### Computed substitution energy and density of states near the Fermi level for a set of point defects in crystals that contain tantalum

The table lists the substitution energy and density of states near the Fermi level of 10 point defects in crystals that contain tantalum, calculated with r2SCAN in VASP.

| crystal | crystal structure | defect | substitution energy (eV) | DOS within 0.4 eV of the Fermi level (states/eV per atom) |
|---|---|---|---|---|
| TiTaNb2N4 | P3m1 | Zr-doped, cell of 32 atoms | -0.99 | 0.3 |
| TaPd3 | I4/mmm | Pt-doped, cell of 36 atoms | -0.53 | 0.4 |
| Ta6AlSiC4 | P-6m2 | N-doped, cell of 48 atoms | -0.50 | 0.3 |
| TaB2 | P6/mmm | Nb-doped, cell of 24 atoms | -0.33 | 0.3 |
| Ta2W2Si7Ge | Cm | As-doped, cell of 48 atoms | -0.23 | 0.2 |
| TaN | WC type | V-doped, cell of 36 atoms | 0.18 | 0.0 |
| TiTaSi4 | F222 | Sc-doped, cell of 36 atoms | 0.57 | 0.2 |
| TaBe2 | cubic Laves | Cu-doped, cell of 24 atoms | 0.59 | 0.5 |
| TaWMoP3 | P3m1 | As-doped, cell of 24 atoms | 0.95 | 0.4 |
| ScTaN2 | P6_3/mmc | C-doped, cell of 32 atoms | 2.13 | 0.1 |

From these values, no systematic dependence of the substitution energy on the density of states near the Fermi level can be identified. Neutral defects are considered, with energies referenced to the pure elements for the atoms exchanged.